# Crystals of two elements: volume per atom and density

I run r2SCAN+SOC calculations in the unnamed code for 11 crystals of two elements, and the table shows the resulting volume per atom and density. The mean atomic mass is not a calculated result. It follows from the formula alone.

\begin{tabular}{lrrr}
\hline
crystal & mean atomic mass (u) & volume per atom (Å³) & density (g/cm³) \\
\hline
Mg2Sn (antifluorite) & 55.77 & 25.7 & 3.60 \\
CsCl (CsCl type) & 84.18 & 35.5 & 3.94 \\
CsBr (CsCl type) & 106.41 & 40.4 & 4.38 \\
BeTe (zinc blende) & 68.31 & 22.6 & 5.01 \\
SnSe2 (CdI2 type) & 92.22 & 27.8 & 5.51 \\
InSb (zinc blende) & 118.29 & 35.3 & 5.57 \\
BaO (rock salt) & 76.66 & 21.3 & 5.98 \\
ZrO2 (P4\_2/nmc) & 41.07 & 11.3 & 6.04 \\
CdF2 (fluorite) & 50.14 & 13.0 & 6.39 \\
In2O3 (R-3c) & 55.53 & 12.8 & 7.23 \\
GaN (rock salt) & 41.87 & 9.4 & 7.42 \\
\hline
\end{tabular}

GaN has the highest density in the table, 7.42 g/cm³, and Mg2Sn the lowest, 3.60 g/cm³. The density and the volume per atom mostly run against each other. A higher density usually comes with a smaller volume per atom. Compare CsBr with Mg2Sn. The density is 4.38 g/cm³ for CsBr and 3.60 g/cm³ for Mg2Sn. The volume per atom is 40.4 Å³ and 25.7 Å³. So CsBr has the higher density and yet the larger volume per atom. Although CsBr takes up more room per atom than Mg2Sn, it is the denser of the two. Its mean atomic mass is 106.41 u compared with 55.77 u, and that outweighs the larger volume. The crystals that contain oxygen (3 of them) have a mean density of 6.42 g/cm³, the others one of 5.23 g/cm³.